# Crystals with the zinc-blende structure: lattice parameter a and density

The table below lists the lattice parameter a and density of 11 crystals with the zinc-blende structure, calculated with RPBE+D4 in the unnamed plane-wave code. The column for mean atomic mass came from the formula alone, not from the calculations.

```
crystal,a (Å),density (g/cm³),mean atomic mass (u)
HgSe,6.1738,7.9,139.78
HgTe,6.5427,7.8,164.09
HgS,5.9166,7.5,116.33
GaN,4.4787,6.2,41.87
CuI,5.9515,6.0,95.22
CdTe,6.5175,5.8,120.00
BAs,4.7212,5.4,42.87
MnS,4.8885,4.9,43.50
ZnS,5.3609,4.2,48.72
BN,3.5953,3.5,12.41
BP,4.4617,3.1,20.89
```

Crystals with a higher density mostly had a higher mean atomic mass as well, though not in every case. GaN and ZnS went against the tendency. The density was higher for GaN (6.2 g/cm³) than for ZnS (4.2 g/cm³), while the mean atomic mass of GaN (41.87 u) was lower than that of ZnS (48.72 u).

More room per atom (19.3 Å³ for ZnS, 11.2 Å³ for GaN) explained why ZnS was less dense than GaN even with heavier atoms. At the top of the range for density was HgSe with 7.9 g/cm³. At the bottom was BP with 3.1 g/cm³.